Computed maximum shift of a host atom, outward shift of the neighbours and defect formation energy for a set of point defects in crystals that contain boron

Listed below are 14 point defects in crystals that contain boron with their maximum shift of a host atom, outward shift of the neighbours and defect formation energy. All values were computed with SevenNet-l3i5 using SevenNet 0.13.0.

| crystal | crystal structure | defect | max. shift of a host atom (Å) | mean outward shift of neighbours (Å) | defect formation energy (eV) |
|---|---|---|---|---|---|
| B2SbAs | R3m | B vacancy (next to 3 As and 1 Sb), cell of 31 atoms | 0.1 | -0.03 | 1.0 |
| BSb | zinc blende | Sb vacancy, cell of 31 atoms | 0.3 | 0.25 | 4.9 |
| LiSiBO4 | I-4 | Si vacancy, cell of 34 atoms | 0.3 | 0.28 | 14.4 |
| LuYB4C4 | P4/m | Y-on-Lu antisite, cell of 40 atoms | 0.0 | 0.02 | -0.1 |
| Re7B3 | P6_3mc | Re vacancy (site 1 of 3), cell of 39 atoms | 0.1 | -0.09 | 2.1 |
| AlGa2BN4 | Pm | B vacancy, cell of 31 atoms | 0.5 | 0.38 | 6.2 |
| Sc3Al3GaIn4BN12 | P3 | In vacancy (site 3 of 4), cell of 23 atoms | 0.1 | 0.01 | 5.6 |
| Al3BAs2P2 | P3m1 | As vacancy (next to 1 Al and 3 B), cell of 31 atoms | 1.2 | 0.91 | 1.1 |
| FeCo2NiB4 | Amm2 | B vacancy (next to 2 B, 4 Co and 3 Ni), cell of 23 atoms | 0.1 | 0.00 | 0.9 |
| Al3GaB2N6 | Cm | Ga-on-Al antisite (site 1 of 3), cell of 36 atoms | 0.1 | 0.05 | 1.9 |
| BP | wurtzite | P-on-B antisite, cell of 36 atoms | 0.2 | 0.19 | 0.1 |
| TiTaB4 | P6/mmm | Ta vacancy, cell of 23 atoms | 0.0 | -0.03 | 2.7 |
| YNi2B2C | I4/mmm | Y vacancy, cell of 29 atoms | 0.1 | 0.05 | 4.3 |
| AlB3P4 | P-4m2 | P-on-B antisite (site 2 of 2), cell of 32 atoms | 0.2 | 0.17 | 0.9 |

Of the crystals listed, the As vacancy in Al3BAs2P2 has the largest outward shift of the neighbours (0.91 Å) and the Re vacancy in Re7B3 the smallest (-0.09 Å). Crystals with a larger maximum shift of a host atom tend to have a larger outward shift of the neighbours.

A deviation: the Re vacancy in Re7B3 has maximum shift of a host atom 0.1 Å and outward shift of the neighbours -0.09 Å, while the Y-on-Lu antisite in LuYB4C4 has maximum shift of a host atom 0.0 Å and outward shift of the neighbours 0.02 Å. Although the maximum shift of a host atom of the Re vacancy in Re7B3 is larger, its outward shift of the neighbours is smaller. The 3 crystals that contain phosphorus have a mean outward shift of the neighbours of 0.42 Å, the remaining ones 0.08 Å. Each defect is neutral, and its energy counts the exchanged atoms against the pure elements.